Lattice parameters a across crystals of space group R3

For 8 crystals of space group R3, the lattice parameters a were calculated with AM05. The calculations were run in SIESTA, and the results are collected in the table below. Unlike the other columns, the mean atomic mass comes from the formula alone.

| crystal | a (Å) | mean atomic mass (u) |
|---|---|---|
| MgHfBi2O6 | 5.7207 | 71.67 |
| Cd2GeSnO6 | 5.4671 | 51.22 |
| LaY2ScO6 | 5.7856 | 45.77 |
| Li2NbBiO6 | 5.4013 | 41.18 |
| Y3ScO6 | 5.6619 | 40.77 |
| ScGa3O6 | 5.1118 | 35.01 |
| AlGa3O6 | 4.9783 | 33.21 |
| Li2MoSnO6 | 5.2726 | 32.45 |

Crystals with a higher mean atomic mass tend to have a larger lattice parameter a as well. MgHfBi2O6 and LaY2ScO6 run against this tendency. MgHfBi2O6 has the higher mean atomic mass (71.67 u against 45.77 u), yet its lattice parameter a is smaller (5.7207 Å against 5.7856 Å). These calculations say nothing about whether every crystal listed can be made. Some of the crystals exist only on paper.